### A table of surface energy and band gap for films that contain scandium

Each row is one of 10 films that contain scandium, and the columns give its surface energy and band gap as calculated with PBEsol using VASP 6.6.1.

| crystal | crystal structure | film | surface energy (J/m²) | band gap (eV) |
|---|---|---|---|---|
| Sc2BiBrO4(101) | P4/mmm | 10.8 Å | 0.50 | 2.6 |
| LiScTe2(11-20) | R3m | 6.9 Å | 0.41 | 1.1 |
| Sc2AlN3(001) | Immm | 13.7 Å | 2.82 | 0.6 |
| ScB2(11-20) | P6/mmm | 6.3 Å | 3.32 | 0.0 |
| Sc3InN4(110) | P4/mmm | 11.3 Å | 1.16 | 0.8 |
| Y2ScGaN4(010) | Cm | 4.9 Å | 2.41 | 0.0 |
| LaScSb(100) | I4/mmm | 9.0 Å | 1.09 | 0.0 |
| ScInN2(100) | C2/m | 13.7 Å | 1.03 | 1.5 |
| ScGaN2(001) | Fd-3m | 10.9 Å | 1.08 | 1.3 |
| ScAuSn(110) | half-Heusler | 11.3 Å | 1.47 | 0.0 |

Compare the surface energy and band gap columns: a higher surface energy tends to go with a smaller band gap. Not every pair follows this. For Sc2AlN3(001) and LaScSb(100) the surface energy is 2.82 J/m² and 1.09 J/m², and the band gap is 0.6 eV and 0.0 eV, so Sc2AlN3(001) has the higher surface energy but the larger band gap.

ScInN2(100) is another exception: its surface energy is higher than that of LiScTe2(11-20) (1.03 J/m² against 0.41 J/m²), yet its band gap is larger (1.5 eV against 1.1 eV). The highest surface energy in the table belongs to ScB2(11-20) (3.32 J/m²), the lowest to LiScTe2(11-20) (0.41 J/m²).